So far, 17 crystals that contain nickel have been calculated with LAK in VASP, and their density of states near the Fermi level, maximum atomic spin moment and degree of spin polarisation near the Fermi level are listed in the table. The crystal structures used here had been relaxed beforehand with PBEsol.

| crystal | DOS within 0.2 eV of the Fermi level (states/eV per atom) | max. spin moment of an atom (μB) | degree of spin polarisation (%) |
|---|---|---|---|
| VNiSiGe (Pmn2_1) | 0.30 | 0.99 | 34.35 |
| MnFeNi6 (P4/mmm) | 0.34 | 3.63 | 25.08 |
| FeNi2Pt (Pmma) | 0.48 | 3.37 | 54.68 |
| MnFe3Ni4 (P2/m) | 0.52 | 3.49 | 51.17 |
| Fe2Co3Ni3 (P4mm) | 0.53 | 3.06 | 56.10 |
| FeNi2Pt (Cmmm) | 0.57 | 3.22 | 55.03 |
| Fe2Co3Ni3 (P-4m2) | 0.58 | 3.05 | 56.42 |
| Co3NiCu3Ag (P-6m2) | 0.59 | 2.03 | 54.79 |
| Fe4CoNi3 (P4mm) | 0.71 | 2.89 | 67.12 |
| FeNi3 (Cmmm) | 0.71 | 3.05 | 67.16 |
| Co3NiCu3Hg (P-6m2) | 0.72 | 2.02 | 59.33 |
| MnCoNi5Pd (Pmm2) | 0.74 | 3.58 | 62.41 |
| Mn2Co5Ni (P4/mmm) | 0.77 | 3.26 | 62.00 |
| Co3Ni3Pt2 (Pm) | 0.80 | 2.09 | 65.70 |
| Co2NiRu (P3m1) | 0.88 | 1.96 | 30.21 |
| CoNi (R-3m) | 0.95 | 1.93 | 74.62 |
| Ni5Pd2Pt (P4/mmm) | 1.04 | 0.97 | 75.88 |

Looking across the table, degree of spin polarisation near the Fermi level and density of states near the Fermi level tend to rise together, although the trend is not strict. The trend does not hold for Fe2Co3Ni3 (P-4m2) and Co2NiRu. Although Fe2Co3Ni3 (P-4m2) has the higher degree of spin polarisation near the Fermi level (56.42 % against 30.21 %), its density of states near the Fermi level is lower: 0.58 states/eV per atom against 0.88 states/eV per atom. At 1.04 states/eV per atom, the density of states near the Fermi level of Ni5Pd2Pt is the highest in the set, while VNiSiGe comes lowest with 0.30 states/eV per atom.